Minimum direct gaps across crystals that contain oxygen

Below are minimum direct gaps of 15 crystals that contain oxygen, calculated with HSE06 using PySCF. Geometries come from an earlier relaxation with r2SCAN. Only the mean atomic mass is not a calculated value. It follows from the formula.

<table>
<tr><th>crystal</th><th>mean atomic mass (u)</th><th>minimum direct gap (eV)</th></tr>
<tr><td>GeO2 (rutile)</td><td>35</td><td>3.3</td></tr>
<tr><td>Cu2O (Pn-3m)</td><td>48</td><td>1.8</td></tr>
<tr><td>GeO2 (Fd-3m)</td><td>35</td><td>4.6</td></tr>
<tr><td>SnPbO3 (cubic perovskite)</td><td>75</td><td>3.7</td></tr>
<tr><td>Ca3ZnO4 (Pm-3m)</td><td>31</td><td>2.4</td></tr>
<tr><td>HfPbO3 (cubic perovskite)</td><td>87</td><td>3.5</td></tr>
<tr><td>SrAgCO3F (P-6m2)</td><td>39</td><td>3.5</td></tr>
<tr><td>HfSnO4 (P-4m2)</td><td>60</td><td>3.5</td></tr>
<tr><td>CdO (wurtzite)</td><td>64</td><td>0.7</td></tr>
<tr><td>SnSiO4 (Cmmm)</td><td>35</td><td>3.8</td></tr>
<tr><td>HfPbO3 (P4mm)</td><td>87</td><td>3.6</td></tr>
<tr><td>Ca3PbO (Pm-3m)</td><td>69</td><td>0.4</td></tr>
<tr><td>CaZrO3 (cubic perovskite)</td><td>36</td><td>5.3</td></tr>
<tr><td>PbZrO3 (cubic perovskite)</td><td>69</td><td>3.4</td></tr>
<tr><td>Ca3GeO (Pm-3m)</td><td>42</td><td>0.6</td></tr>
</table>

In this set, the mean atomic mass shows no clear trend with the minimum direct gap. The largest minimum direct gap belongs to CaZrO3 (5.3 eV) and the smallest to Ca3PbO (0.4 eV).